Table of formation energy and lattice parameter a for crystals of space group I4mm that contain silicon

For 7 crystals of space group I4mm that contain silicon, the formation energy and lattice parameter a given below were calculated with optB88-vdW using VASP 6.6.1.

| crystal | formation energy (eV/atom) | a (Å) |
|---|---|---|
| LaRhSi3 | −0.78 | 4.3086 |
| NbW2Si3Ge3 | −0.08 | 3.3224 |
| WSiGe | 0.01 | 3.3029 |
| VW2Si3Ge3 | −0.04 | 3.2806 |
| CoW2Si3Ge3 | 0.06 | 3.3017 |
| HfW2Si3Ge3 | −0.07 | 3.3241 |
| TaW2Si3Ge3 | −0.05 | 3.3218 |

Of all entries, the largest lattice parameter a belongs to LaRhSi3 (4.3086 Å) and the smallest lattice parameter a to VW2Si3Ge3 (3.2806 Å). Where the lattice parameter a is larger, the formation energy is usually lower. WSiGe has a larger lattice parameter a than VW2Si3Ge3 (3.3029 Å against 3.2806 Å), yet its formation energy is higher, at 0.01 eV/atom against −0.04 eV/atom.